Table of shear modulus, density and bulk modulus for crystals of the CsCl type

We calculated the shear modulus, density and bulk modulus of 7 crystals of the CsCl type. The method was r2SCAN, and the program was the unnamed code. The results are in the table. The mean atomic mass in the table followed directly from each formula.

| crystal | shear modulus (GPa) | density (g/cm³) | mean atomic mass (u) | bulk modulus (GPa) |
|---|---|---|---|---|
| MgAu | 32.5 | 10.51 | 110.64 | 92.1 |
| TaMo | 74.7 | 13.83 | 138.45 | 241.1 |
| BaSr | 5.2 | 3.07 | 112.48 | 9.6 |
| InMo | 47.1 | 9.82 | 105.38 | 160.9 |
| ScCd | 37.3 | 5.98 | 78.68 | 73.5 |
| YAu | 32.5 | 10.30 | 142.94 | 95.0 |
| YRh | 36.6 | 7.99 | 95.91 | 117.0 |

Of all the crystals, TaMo reached the highest shear modulus: 74.7 GPa. BaSr had the lowest shear modulus: 5.2 GPa. Shear modulus and bulk modulus tended to rise together. A higher shear modulus usually came with a higher bulk modulus. ScCd went against this. Its shear modulus was higher than that of YAu (37.3 GPa against 32.5 GPa). Yet its bulk modulus was lower: 73.5 GPa against 95.0 GPa.